**The bulk modulus, longitudinal speed of sound and elastic constant C11 of crystals that contain copper**

The following data cover 10 crystals that contain copper. Their bulk modulus, longitudinal speed of sound and elastic constant C11 were calculated with PET-MAD-S 1.6, using UPET. The mean atomic mass is not a calculated result but follows from the formula.

```
crystal,structure,bulk modulus (GPa),longitudinal speed of sound (km/s),mean atomic mass (u),C11 (GPa)
Ta4Cu3,P6/mmm,175,4.70,130.63,343.3
Al2CuIr,P4/mmm,154,5.23,77.43,258.9
Cu2PdO4,I4_1/a,140,5.54,42.50,255.5
Hf2AlCu,Heusler,118,3.75,111.88,175.8
Zn2Cu3,R-3m,110,4.04,64.28,175.2
Cu4SbAs,P4mm,105,3.99,75.14,142.4
InCuSn,R-3m,63,3.43,99.03,89.1
InCuTe2,R-3m,57,3.37,108.39,77.8
MgTiCu2Te4,I-4,50,3.56,88.71,60.5
NbCu3S4,P-43m,40,4.30,51.47,94.3
```

The elastic constants C11 and bulk moduli broadly rise together: crystals with a higher elastic constant C11 mostly show a higher bulk modulus. Compare NbCu3S4 with InCuTe2: the elastic constant C11 is 94.3 GPa for NbCu3S4 and 77.8 GPa for InCuTe2, so higher for NbCu3S4, whereas the bulk modulus of NbCu3S4, 40 GPa, is lower than that of InCuTe2, 57 GPa. The elastic constant C11 ranges from 60.5 GPa for MgTiCu2Te4 to 343.3 GPa for Ta4Cu3.